Calculated density, volume per atom and formation energy of crystals that contain indium

Using LDA in CP2K, I worked out the density, volume per atom and formation energy for 13 crystals that contain indium, and these calculated values make up the table below. Unlike the other columns, the mean atomic mass comes straight from the formula rather than from the calculations.

| crystal | density (g/cm³) | volume per atom (Å³) | formation energy (eV/atom) | mean atomic mass (u) |
|---|---|---|---|---|
| InB7N8 (Pmm2) | 3.1 | 9.99 | -0.7438 | 18.91 |
| MgInP2C2 (Pmm2) | 3.7 | 16.62 | 0.3591 | 37.52 |
| AlGa2InAsP3 (Cm) | 4.3 | 21.57 | -0.3896 | 56.14 |
| In3AsP2 (Cm) | 5.2 | 25.76 | -0.2061 | 80.22 |
| AlIn3P4 (I-43m) | 5.4 | 18.95 | 0.0963 | 61.92 |
| Al2GaIn2N5 (R3m) | 5.7 | 12.36 | -0.8456 | 42.34 |
| ScInO3 (R32) | 5.8 | 11.91 | -2.8359 | 41.55 |
| In3Sb2As (Imm2) | 5.8 | 31.61 | -0.1341 | 110.48 |
| AlIn3N4 (Cm) | 6.4 | 13.89 | -0.5351 | 53.43 |
| Y5InN6 (C2/m) | 6.5 | 13.72 | -1.8004 | 53.62 |
| InGe2SbTe5 (P-3m1) | 6.6 | 28.35 | -0.1262 | 113.32 |
| AlIn3O6 (R3) | 6.8 | 11.34 | -2.1596 | 46.74 |
| In2GeBi2Te7 (P-3m1) | 7.4 | 30.37 | -0.2062 | 134.45 |

The data suggest that the mean atomic mass tends to increase with the volume per atom, even if not every crystal follows this. MgInP2C2 goes against this. Its volume per atom is larger than that of AlIn3O6 (16.62 Å³ against 11.34 Å³), yet its mean atomic mass is lower (37.52 u against 46.74 u).